Point defects in crystals that contain oxygen: distance to the site's neighbours, gap between filled and empty levels and change in volume per atom

Here we collect 18 point defects in crystals that contain oxygen. For each, the distance to the site's neighbours, gap between filled and empty levels and change in volume per atom were calculated with HSE06, using the unnamed code.

| crystal | crystal structure | defect | mean distance to neighbours (Å) | gap between filled and empty levels (eV) | change in volume (%) |
|---|---|---|---|---|---|
| MgSiO3 | Cmcm | Ge-doped, cell of 30 atoms | 1.88 | 6.449 | 2.1 |
| Ta2O5 | C2/c | 25% Ir | 1.95 | 1.122 | -1.7 |
| AlAgO2 | P6_3/mmc | As-doped, cell of 32 atoms | 2.08 | 1.103 | 3.6 |
| MgWO4 | P2/c | Cu-doped, cell of 24 atoms | 2.10 | 3.136 | 0.1 |
| LiTaO3 | R3c | In-doped, cell of 40 atoms | 2.11 | 1.183 | 1.8 |
| In2O3 | R-3c | Te-doped, cell of 40 atoms | 2.18 | 0.000 | 1.8 |
| SiO2 | Ibam | 2.08% Se | 2.21 | 5.462 | 2.8 |
| MgO | rock salt | 6.25% Nb | 2.22 | 1.983 | 2.5 |
| Ba3SiO5 | I4/mcm | Se-doped, cell of 36 atoms | 2.24 | 4.993 | 6.1 |
| ZnGaNO | Pca2_1 | P-doped, cell of 32 atoms | 2.24 | 2.338 | 4.0 |
| Ca2PtO4 | Pbam | S-doped, cell of 28 atoms | 2.27 | 2.546 | 4.5 |
| GeO2 | P3_121 | 16.7% Se | 2.31 | 3.162 | 20.6 |
| KNbO3 | Amm2 | 16.7% S | 2.43 | 2.119 | 15.1 |
| Si2N2O | Cmc2_1 | 25% Sb | 2.46 | 1.238 | 5.4 |
| Ba2LaTaO6 | R-3 | S-doped, cell of 30 atoms | 2.56 | 3.996 | 3.4 |
| Ba5Ta4O15 | P-3m1 | Br-doped, cell of 24 atoms | 2.57 | 0.000 | 7.7 |
| MoBi6O12 | R-3 | 4.17% S | 2.63 | 3.018 | 9.7 |
| Bi2SeO2 | I4/mmm | 20% Te | 3.58 | 0.953 | 2.0 |

The change in volume per atom does not follow the gap between filled and empty levels in any clear way across this table. The mean gap between filled and empty levels is 4.535 eV among the 4 crystals that contain silicon and 1.904 eV among the rest. Cu-doped MgWO4 and GeO2 with 16.7% Se have nearly the same gap between filled and empty levels (3.136 eV and 3.162 eV), yet their values of change in volume per atom differ clearly: 0.1 % against 20.6 %.